### Results for crystals that contain indium: minimum direct gap and volume per atom

The table below lists the minimum direct gap and volume per atom of 8 crystals that contain indium, as calculated with PBE in GPAW.

| crystal | structure | minimum direct gap (eV) | volume per atom (Å³) |
|---|---|---|---|
| GaInN2 | P-4m2 | 0.19 | 13.953 |
| Al3Ga2InSb6 | P31m | 0.25 | 30.875 |
| Al3In2BN6 | P3m1 | 0.30 | 11.615 |
| In4Br3Cl | Cmmm | 1.07 | 30.978 |
| RbInTe2 | I4/mcm | 1.37 | 38.406 |
| AlInP2 | R3m | 1.45 | 23.471 |
| Al2InN3 | Cm | 1.77 | 12.282 |
| HfIn2GeO7 | Cm | 2.40 | 14.588 |

The volume per atom ranges from 11.615 Å³ for Al3In2BN6 to 38.406 Å³ for RbInTe2. From these data, no systematic connection between minimum direct gap and volume per atom can be identified. For the 3 crystals in the table that contain nitrogen, the mean volume per atom amounts to 12.617 Å³. The remaining crystals average 27.664 Å³.